For 7 point defects in crystals that contain lithium, we report the substitution energy, distance to the site's neighbours, change in volume per atom and density of states near the Fermi level as obtained from calculations with PBEsol, run in VASP.

| crystal | crystal structure | defect | substitution energy (eV) | mean distance to neighbours (Å) | change in volume (%) | DOS within 0.4 eV of the Fermi level (states/eV per atom) |
|---|---|---|---|---|---|---|
| LiAgOs2O6 | R32 | B-doped, cell of 40 atoms | 3.501 | 2.07 | 1.311 | 0.524 |
| LiAl | I4_1/amd | Mg-doped, −0.75% biaxial strain in the (001) plane, cell of 32 atoms | 0.823 | 2.79 | 1.222 | 0.222 |
| Li2InNi | F-43m | Zn-doped, cell of 32 atoms | -0.350 | 2.59 | -0.323 | 0.450 |
| LiRh2As | Heusler | Co-doped, cell of 32 atoms | 0.658 | 2.47 | -0.868 | 0.486 |
| LiBi | P4/mmm | Ge-doped, cell of 32 atoms | 0.583 | 3.09 | -1.928 | 0.335 |
| Li7Mg | P-6m2 | Ag-doped, cell of 48 atoms | -0.252 | 2.91 | -2.017 | 0.448 |
| LiMg7 | P-6m2 | Ag-doped, cell of 24 atoms | -0.343 | 3.06 | -2.460 | 0.382 |

Among the crystals listed, the largest change in volume per atom belongs to B-doped LiAgOs2O6 (1.311 %) and the smallest change in volume per atom to Ag-doped LiMg7 (-2.460 %). As a rule, though not without exceptions, the crystals whose change in volume per atom is larger are those whose distance to the site's neighbours is smaller. Set against Co-doped LiRh2As, Mg-doped LiAl breaks the pattern: with 1.222 % its change in volume per atom is larger than the -0.868 % of Co-doped LiRh2As, but with 2.79 Å its distance to the site's neighbours is larger than the 2.47 Å of Co-doped LiRh2As.